### Results for films that contain silicon: density of states near the Fermi level and work function

Listed below are 11 films that contain silicon with their density of states near the Fermi level and work function. All values were computed with PW91 using VASP. Prior to the calculations, each structure was relaxed using PBEsol.

```
crystal         crystal structure    film  DOS within 0.2 eV of the Fermi level (states/eV per atom)  work function (eV)
CoWSi(100)                   Pnma   9.0 Å                                                      0.931               4.854
ZrCo2Si2(100)              I4/mmm   3.7 Å                                                      0.886               4.672
WSiGe(110)                   I4mm   4.6 Å                                                      0.879               4.544
HfCoNiSi2(100)              I-4m2   7.4 Å                                                      0.749               4.455
HfTiSi2(100)               Pmn2_1   3.7 Å                                                      0.721               4.173
WMoSi3Ge(010)                Amm2   4.6 Å                                                      0.664               4.453
CoNiSiGe(100)                P2_1   4.5 Å                                                      0.621               4.624
CoSi2(111)               fluorite   6.1 Å                                                      0.562               5.138
PdPtSiGe(100)              Pmn2_1   5.3 Å                                                      0.457               4.656
TaWSi4(010)                  Cmmm  11.9 Å                                                      0.408               4.315
WSi2(001)                  I4/mmm  15.7 Å                                                      0.354               4.581
```

- Knowing the density of states near the Fermi level of a crystal in this table says little about its work function.
- CoSi2(111) shows the largest work function of the set, 5.138 eV, and HfTiSi2(100) the smallest, 4.173 eV.
- Dividing the table by whether the crystals contain cobalt gives 5 crystals with a mean work function of 4.749 eV and a remainder with a mean of 4.454 eV.